Table of change in volume per atom and distance to the site's neighbours for gallium-doped crystals

This log entry collects the change in volume per atom and distance to the site's neighbours of 8 gallium-doped crystals, calculated at the PET-OMat-S+D3(BJ) level in UPET.

| crystal | crystal structure | defect | change in volume (%) | mean distance to neighbours (Å) |
|---|---|---|---|---|
| SnSiO4 | Cmmm | Ga-doped, cell of 24 atoms | -1.93 | 1.992 |
| In2SeS | P6_3mc | Ga-doped, cell of 32 atoms | -1.12 | 2.533 |
| ZrS2 | CdI2 type | Ga-doped, cell of 27 atoms | -0.91 | 2.500 |
| ZnCdTe2 | P-4m2 | Ga-doped, cell of 32 atoms | -0.60 | 2.674 |
| BaSi2 | Pnma | Ga-doped, cell of 24 atoms | 0.58 | 2.582 |
| SiC | Imm2 | Ga-doped, −3% biaxial strain in the (110) plane, cell of 32 atoms | 0.76 | 1.967 |
| SiO2 | P3_221 | Ga-doped, cell of 27 atoms | 1.07 | 1.819 |
| ZnCdTeSe | R3m | Ga-doped, cell of 28 atoms | 1.22 | 2.682 |

Range of distance to the site's neighbours: from 1.819 Å for Ga-doped SiO2 up to 2.682 Å for Ga-doped ZnCdTeSe. Plotted against each other, change in volume per atom and distance to the site's neighbours scatter without a clear trend in this set. Among the 4 crystals that contain silicon, the mean distance to the site's neighbours comes to 2.090 Å, while the others have a mean of 2.597 Å.